**The formation energy, longitudinal speed of sound, Young's modulus and volume per atom of crystals of space group C2/m from calculation**

Here we turn to 16 crystals of space group C2/m. Their formation energy, longitudinal speed of sound, Young's modulus and volume per atom, as listed in the table, come from calculations with SevenNet-0+D3(BJ) performed in SevenNet.

```
crystal     formation energy (eV/atom)  longitudinal speed of sound (km/s)  Young's modulus (GPa)  volume per atom (Å³)
Si6GeSnO16                      -2.450                                9.90                 402.64                 8.634
HfSiGe2O8                       -2.405                                7.50                 307.96                 9.801
Sc4AlN5                         -1.939                                9.46                 302.35                10.613
Sc3AlIn2N6                      -1.197                                7.48                 242.32                11.192
Mg8ZnCdO10                      -2.518                                7.62                 211.34                 9.826
ScAlIn2O6                       -2.430                                6.89                 207.86                11.201
LuAl2GaO6                       -2.930                                6.65                 196.08                11.444
Sr2HfSnO6                       -2.970                                5.97                 184.29                13.593
La2ScAlO6                       -3.550                                6.33                 163.27                12.049
Zn2GeSnO6                       -1.618                                5.80                 160.04                11.557
Sr3Ca2O5                        -2.968                                6.12                 143.01                15.784
AlInCu2O4                       -1.595                                5.99                 123.99                11.970
ScInO3                          -2.601                                5.84                  97.17                12.791
Sr2CdTeO6                       -2.086                                5.08                  88.55                13.964
Y2Cu3BiO6                       -1.895                                4.92                  56.56                15.964
Nb4Cu2O11                       -2.075                                4.49                  39.40                14.108
```

The highest Young's modulus in the table, 402.64 GPa, belongs to Si6GeSnO16, whereas Nb4Cu2O11 has the lowest, 39.40 GPa. The table shows a general tendency for the Young's modulus to rise with the longitudinal speed of sound, even if individual crystals depart from it.

A comparison of Sr3Ca2O5 with Sr2HfSnO6 runs the other way. With 6.12 km/s against 5.97 km/s, the longitudinal speed of sound of Sr3Ca2O5 is higher, while its Young's modulus, 143.01 GPa against 184.29 GPa, is lower. The 3 crystals that contain copper have a mean Young's modulus of 73.32 GPa, compared with 208.22 GPa for the rest.

Whether every crystal listed here can actually be made is not something such calculations reveal, and some are known only on paper.